Computed minimum direct gap, mean nearest-neighbour distance and density of crystals that contain boron

The table contains 8 crystals that contain boron together with their minimum direct gap, mean nearest-neighbour distance and density, which were calculated with LDA in CP2K.

```
crystal,structure,minimum direct gap (eV),mean nearest-neighbour distance (Å),density (g/cm³)
GaB3AsN3,Cm,0.541,1.556,3.884
InBN2,Pmn2_1,1.198,1.693,6.595
B4AsP3,Amm2,1.309,1.951,3.721
ScBSe3,R-3c,1.365,2.083,4.578
ScBS3,R-3c,1.728,1.952,2.780
AlBN2,P-62m,2.522,1.541,2.568
AlB2N3,P6_3/mcm,2.867,1.506,2.356
AlB5N6,P-62m,3.720,1.476,2.463
```

When the crystals were compared, those with a larger minimum direct gap mostly had a lower density. This did not hold for InBN2 and GaB3AsN3. The minimum direct gap of InBN2 was larger, 1.198 eV against 0.541 eV, yet its density was higher, 6.595 g/cm³ against 3.884 g/cm³.